Calculations with rVV10 in the unnamed code gave the formation energy and lattice parameter a of 7 crystals of space group P-62m, which the table reports. The mean atomic mass requires no calculation. It is fixed by the formula.

| crystal | formation energy (eV/atom) | mean atomic mass (u) | a (Å) |
|---|---|---|---|
| Si3GeSn2C6 | 0.839 | 38.86 | 5.7548 |
| AlB5Sb6 | 0.825 | 67.63 | 6.7104 |
| AlB5As6 | 0.415 | 44.21 | 6.1021 |
| AlB5P6 | 0.030 | 22.24 | 5.7999 |
| B6P5N | -0.117 | 19.48 | 5.3890 |
| Al5BN6 | -1.006 | 19.15 | 5.2734 |
| AlB5N6 | -1.130 | 13.76 | 4.5450 |

As a tendency, the crystals with the higher mean atomic masses also have the larger lattice parameters a. Compared with AlB5P6, Si3GeSn2C6 has a higher mean atomic mass (38.86 u against 22.24 u) but a lattice parameter a that is smaller (5.7548 Å against 5.7999 Å). This pair runs against the tendency. The lattice parameter a ranges from 4.5450 Å for AlB5N6 to 6.7104 Å for AlB5Sb6. Averaged over the 3 crystals that contain nitrogen, the lattice parameter a is 5.0691 Å. For the remaining crystals it is 6.0918 Å.